A table of change in volume per atom and distance to the site's neighbours for point defects in crystals that contain germanium

To get a feel for how such data can be read, we start from a table of 11 point defects in crystals that contain germanium. Their change in volume per atom and distance to the site's neighbours were calculated with r2SCAN in the unnamed plane-wave code.

```
crystal     crystal structure                      defect  change in volume (%)  mean distance to neighbours (Å)
In2Ge2O7                 C2/m   B-doped, cell of 33 atoms                 -3.41                           1.4857
BeCdGe2P4                 I-4  Cu-doped, cell of 40 atoms                 -1.95                           2.2657
Si9Ge                     R3m   P-doped, cell of 40 atoms                 -0.62                           2.3525
InAuGe2N4                 I-4  Mg-doped, cell of 32 atoms                 -0.57                           2.1677
GeC                      Imm2  Al-doped, cell of 30 atoms                 -0.42                           1.9667
HfGe2Sn                   R3m                    7.14% As                 -0.26                           2.6621
CaAu2Ge2               I4/mmm  Al-doped, cell of 25 atoms                 -0.17                           2.5144
SiGeSn2                  P3m1  Ga-doped, cell of 32 atoms                  0.08                           2.5607
Nb3Ge                   Pm-3n  Zr-doped, cell of 32 atoms                  0.79                           3.0305
CaMgSi2Ge2                R3m  Bi-doped, cell of 24 atoms                  3.70                           2.7281
ZnGeO3                    R3c  Se-doped, cell of 40 atoms                  5.21                           2.2714
```

There is a clear trend between the distance to the site's neighbours and the change in volume per atom. On the whole, the crystals with a larger distance to the site's neighbours also show a larger change in volume per atom. An exception can be found in HfGe2Sn with 7.14% As and Se-doped ZnGeO3. With 2.6621 Å, HfGe2Sn with 7.14% As has a larger distance to the site's neighbours than Se-doped ZnGeO3 with 2.2714 Å, yet its change in volume per atom (-0.26 %) is smaller than the change in volume per atom of Se-doped ZnGeO3 (5.21 %). Reading down the column, we find that the distance to the site's neighbours is largest for Zr-doped Nb3Ge, at 3.0305 Å, and smallest for B-doped In2Ge2O7, at 1.4857 Å.